Calculated maximum zone-centre phonon frequency without LO shift and Grüneisen parameter of crystals of the Cu3Au type

The table below gives the maximum zone-centre phonon frequency without LO shift and Grüneisen parameter of 12 crystals of the Cu3Au type. All values were obtained from PET-OMAD-S calculations carried out in UPET.

| crystal | max. phonon at Γ, no LO shift (cm⁻¹) | Grüneisen parameter at 300 K |
|---|---|---|
| LuIn3 | 136 | 1.67 |
| ZrAl3 | 312 | 1.86 |
| ScGa3 | 246 | 1.88 |
| LaIn3 | 138 | 2.20 |
| MgAg3 | 229 | 2.25 |
| YPb3 | 118 | 2.28 |
| ZnPt3 | 192 | 2.30 |
| LuPt3 | 146 | 2.31 |
| ZrPt3 | 170 | 2.33 |
| LaTl3 | 108 | 2.38 |
| TiPd3 | 210 | 2.58 |
| Cu3Sn | 208 | 2.83 |

Within this set, the Grüneisen parameter does not vary with the maximum zone-centre phonon frequency without LO shift in any systematic way.